# Crystals that contain selenium: band gaps

The table holds band gaps for 11 crystals that contain selenium. The values come from SCAN calculations run in VASP. The crystal structures were relaxed beforehand with PBEsol. The mean atomic mass is not a calculated result. It follows from the formula.

```
crystal      structure  mean atomic mass (u)  band gap (eV)
Mg4As2Se        P4/mmm                 46.58           0.00
Na2Si2Se5         Cmcm                 55.22           2.93
Mn2SeS            P3m1                 55.23           0.48
MgHgSe10          C2/m                 84.55           0.00
MoSe2             Pa-3                 84.63           0.00
CrWSe6          P4/mmm                 88.71           0.00
LiBiTeSe        Pmn2_1                105.62           0.81
BaBiSe2Br         I4mm                116.83           0.00
InTlSe2         I4/mcm                119.29           0.79
Pb5SeS4          I-4m2                124.32           0.72
Hg2Pb2Te3Se         Pm                159.67           0.28
```

Sorting by band gap gives no recognisable order in mean atomic mass.